Crystals that contain tantalum: formation energy, mean nearest-neighbour distance and elastic constant C44

For each of 8 crystals that contain tantalum, formation energy, mean nearest-neighbour distance and elastic constant C44 are given. These were obtained with SevenNet-0+D3(BJ), run in SevenNet.

```
crystal	structure	formation energy (eV/atom)	mean nearest-neighbour distance (Å)	C44 (GPa)
Ba2TaAlO6	P4/mmm	-3.08	2.142	112.66
BaTaNO2	P4mm	-2.45	2.148	97.01
NaTaO2	P6_3/mmc	-2.32	2.189	96.81
SrTaNO2	P4mm	-2.48	2.121	86.95
Na2TaNbO6	R3	-2.61	2.019	46.07
KTaO2	P6_3/mmc	-2.19	2.284	44.27
LiTaO2	P6_3/mmc	-2.42	2.115	36.89
Cs4TaBiF12	P-3m1	-2.94	2.296	4.73
```

No clear relation between the elastic constant C44 and the formation energy is seen in this table. The elastic constant C44 ranges from 4.73 GPa for Cs4TaBiF12 to 112.66 GPa for Ba2TaAlO6.